**Electron affinity, ionisation energy and band gap of sheets that contain chlorine**

The table lists electron affinity, ionisation energy and band gap for 8 sheets that contain chlorine, calculated with LDA in GPAW 26.7.0. The underlying structures come from a prior relaxation with r2SCAN+D3(BJ).

```
crystal                    form  electron affinity (eV)  ionisation energy (eV)  band gap (eV)
YCl3                   2 layers                     3.8                    8.37            4.5
CdCl2      parallel, Cl over Cl                     4.4                    8.19            3.7
ScAlCl6                2 layers                     4.5                    8.16            3.6
AlClO              single layer                     2.2                    7.99            5.8
MgCl2                  3 layers                     3.8                    7.88            4.1
BeCl2              single layer                     1.6                    7.79            6.2
AlCl3                  3 layers                     2.4                    7.61            5.2
Cd3Br4Cl2          single layer                     4.1                    7.54            3.4
```

Where the band gap is larger, the electron affinity is mostly smaller. An exception: the band gap of CdCl2 is larger than that of Cd3Br4Cl2 (3.7 eV against 3.4 eV), whereas its electron affinity is larger (4.4 eV against 4.1 eV). Of the crystals listed, BeCl2 has the largest band gap (6.2 eV) and Cd3Br4Cl2 the smallest band gap (3.4 eV).